Calculated formation energy and density of states near the Fermi level of crystals that contain sulfur

For 7 crystals that contain sulfur, the formation energy and density of states near the Fermi level were calculated with PBEsol using VASP. The results are tabulated below. Unlike the other columns, the mean atomic mass came from the formula rather than from the calculations.

| crystal | structure | mean atomic mass (u) | formation energy (eV/atom) | DOS within 0.2 eV of the Fermi level (states/eV per atom) |
|---|---|---|---|---|
| CdCu4S5 | R3m | 53 | -0.24 | 0.71 |
| Ga2TeS2 | I4/mmm | 66 | -0.10 | 0.64 |
| CrCS | Pmn2_1 | 32 | 0.20 | 0.64 |
| Na2VCS | P-6m2 | 28 | 0.15 | 0.60 |
| LiCuAgS2 | I-4m2 | 48 | -0.27 | 0.55 |
| CsLaTi2S6 | P-6m2 | 56 | -1.45 | 0.28 |
| MoCS | Cmc2_1 | 47 | 0.21 | 0.20 |

The density of states near the Fermi level was highest for CdCu4S5, with 0.71 states/eV per atom, and lowest for MoCS, with 0.20 states/eV per atom. Sorting by the density of states near the Fermi level did not bring the mean atomic mass into any clear order here.